Band gaps of crystals of space group Cm from calculation

Using GPAW, we computed the band gaps of 11 crystals of space group Cm at the LDA level. The results are listed in the table. Structural relaxation had been carried out separately with PBE before the properties were computed. The mean atomic mass is included for reference and is fixed by the formula, independent of the calculations.

```json
[
  {"crystal": "Cu2AuAsSe3S", "mean atomic mass (u)": 83.5, "band gap (eV)": 0.000},
  {"crystal": "Ta3Se2S2", "mean atomic mass (u)": 109.3, "band gap (eV)": 0.000},
  {"crystal": "SiO2", "mean atomic mass (u)": 20.0, "band gap (eV)": 5.438},
  {"crystal": "Ga2AsP", "mean atomic mass (u)": 61.3, "band gap (eV)": 0.657},
  {"crystal": "Al3SbAs2", "mean atomic mass (u)": 58.8, "band gap (eV)": 0.500},
  {"crystal": "In3SbAs2", "mean atomic mass (u)": 102.7, "band gap (eV)": 0.000},
  {"crystal": "In3SbTe5Se", "mean atomic mass (u)": 118.3, "band gap (eV)": 0.000},
  {"crystal": "Si11Ge", "mean atomic mass (u)": 31.8, "band gap (eV)": 0.490},
  {"crystal": "Ga2InN3", "mean atomic mass (u)": 49.4, "band gap (eV)": 0.650},
  {"crystal": "MnCd5Te4Se2", "mean atomic mass (u)": 107.1, "band gap (eV)": 0.182},
  {"crystal": "Si7Ge4Sn3", "mean atomic mass (u)": 60.2, "band gap (eV)": 0.163}
]
```

The mean band gap is 2.030 eV among the 3 crystals that contain silicon and 0.249 eV among the remaining ones. In general, the band gap decreases as the mean atomic mass increases, so that a higher mean atomic mass mostly goes with a smaller band gap. This trend is not without exceptions. Ga2AsP has a higher mean atomic mass than Si11Ge (61.3 u against 31.8 u), yet its band gap is larger (0.657 eV against 0.490 eV). A further exception concerns MnCd5Te4Se2 and Cu2AuAsSe3S: MnCd5Te4Se2 has the higher mean atomic mass (107.1 u against 83.5 u), yet its band gap of 0.182 eV is larger than the 0.000 eV found for Cu2AuAsSe3S.

As is usual for LDA, the calculated band gaps are expected to be smaller than measured ones.